## Formation energy and band gap of crystals of space group P3m1

This table gives calculated formation energy and band gap for 7 crystals of space group P3m1. The calculations used rVV10 and were run in VASP 6.6.1.

| crystal | formation energy (eV/atom) | band gap (eV) |
|---|---|---|
| SnGeSiC | 0.450 | 0.000 |
| InGe2SbSe5 | -0.319 | 0.557 |
| TaWTeSe3 | -0.455 | 0.000 |
| TiSn3Se3S5 | -0.601 | 0.292 |
| WMoSe3S | -0.605 | 0.660 |
| WMo3Se6S2 | -0.645 | 0.493 |
| Ta3WSe6S2 | -0.740 | 0.000 |

The band gap does not follow the formation energy in any clear way.